**Table of band gaps for crystals that contain oxygen**

The following 10 crystals that contain oxygen were calculated with mBJ in VASP, and the table gives their band gaps. Structures were taken from a prior relaxation with PBE. The column of mean atomic mass is included for reference and is determined by composition alone.

| crystal | structure | mean atomic mass (u) | band gap (eV) |
|---|---|---|---|
| ZrTiSn2O6 | Amm2 | 47.25 | 2.4 |
| Zr2SiSnO8 | I-4m2 | 38.10 | 4.9 |
| LiAlW2O8 | P2 | 44.13 | 4.1 |
| Ca2PbO4 | Pbam | 50.19 | 2.5 |
| Ga2O3 | R-3c | 37.49 | 4.5 |
| YAgSO | I-4m2 | 61.21 | 1.2 |
| SrSnO3 | P4/mbm | 50.87 | 2.9 |
| Sr2ZrPbO6 | Amm2 | 56.97 | 1.4 |
| Na2ZnO2 | P2_1/c | 28.67 | 3.8 |
| ScSbO4 | Cmmm | 38.45 | 3.0 |

In general, the band gap is smaller where the mean atomic mass is higher. The relation is a tendency, not a rule. The tendency does not hold for Zr2SiSnO8 compared with Na2ZnO2. With a higher mean atomic mass (38.10 u, against 28.67 u for Na2ZnO2), Zr2SiSnO8 has a larger band gap, 4.9 eV against 3.8 eV.

A further exception is SrSnO3. Its mean atomic mass is higher than that of ZrTiSn2O6 (50.87 u against 47.25 u), yet its band gap is larger (2.9 eV against 2.4 eV). With almost equal mean atomic masses, 38.10 u for Zr2SiSnO8 and 38.45 u for ScSbO4, the two crystals differ clearly in band gap, at 4.9 eV and 3.0 eV. Of the crystals listed, Zr2SiSnO8 has the largest band gap, at 4.9 eV, and YAgSO the smallest, at 1.2 eV.